All values of density, mean nearest-neighbour distance and density of states near the Fermi level in this table come from rVV10 calculations performed with the unnamed plane-wave code on 11 crystals that contain sulfur. Calculations of this kind do not show whether all of these crystals can be made, and some of them exist only on paper.

| crystal | density (g/cm³) | mean nearest-neighbour distance (Å) | DOS within 0.2 eV of the Fermi level (states/eV per atom) |
|---|---|---|---|
| MgSnS2 (P4/mmm) | 3.865 | 2.8096 | 0.1 |
| NbMoSeS3 (Pm) | 5.084 | 2.4742 | 0.5 |
| Ge2TeSe2S (P3m1) | 5.281 | 2.6567 | 0.4 |
| TaMo2S6 (C2/m) | 5.373 | 2.4380 | 0.2 |
| ZrSnTe2S2 (P-6m2) | 5.414 | 2.8341 | 0.4 |
| HfMoS4 (P-6m2) | 5.449 | 2.5109 | 0.2 |
| ZrWS4 (P2/m) | 5.477 | 2.4872 | 0.6 |
| ZrWTe3S (P3m1) | 7.269 | 2.7582 | 0.5 |
| PtS2 (P6_3/mmc) | 7.461 | 2.4873 | 0.7 |
| ReMoSe3S (P3m1) | 7.528 | 2.5240 | 0.6 |
| TaTeS (R3m) | 7.868 | 2.6146 | 0.9 |

There is a general tendency for the density of states near the Fermi level to be higher where the density is higher. Compared with NbMoSeS3, HfMoS4 has a higher density (5.449 g/cm³ vs. 5.084 g/cm³) and still a lower density of states near the Fermi level (0.2 states/eV per atom vs. 0.5 states/eV per atom), contrary to the trend.